Comparing crystals of space group Pmn2_1 that contain oxygen by band gap and formation energy

This page gives calculated band gap and formation energy for 13 crystals of space group Pmn2_1 that contain oxygen. The calculations were done in GPAW 26.7.0 at the PBEsol level.

| crystal | band gap (eV) | formation energy (eV/atom) |
|---|---|---|
| TaTeO | 0.0 | −1.23 |
| LaLu2YO6 | 4.4 | −3.54 |
| TaSeO | 0.0 | −1.41 |
| YNbO4 | 2.8 | −3.08 |
| NbTeO | 0.0 | −1.32 |
| TiSiO4 | 1.7 | −2.87 |
| WSnO5 | 0.7 | −1.84 |
| ZrTiO4 | 3.3 | −3.19 |
| BaSrO4 | 2.5 | −1.89 |
| MgCdW2O6 | 0.0 | −1.78 |
| TaVO5 | 1.6 | −2.53 |
| TaSO | 0.0 | −1.66 |
| HfTiO4 | 3.4 | −3.18 |

In terms of formation energy, LaLu2YO6 sits at the low end with −3.54 eV/atom and TaTeO at the high end with −1.23 eV/atom. There is a rough trend that the formation energy is lower where the band gap is larger.

BaSrO4 and TiSiO4 go the other way. Although the band gap of BaSrO4 (2.5 eV) is larger than that of TiSiO4 (1.7 eV), the formation energy of BaSrO4 (−1.89 eV/atom) is higher than that of TiSiO4 (−2.87 eV/atom). The formation energy increases steadily as we step down the group: TaSO −1.66 eV/atom, TaSeO −1.41 eV/atom, TaTeO −1.23 eV/atom.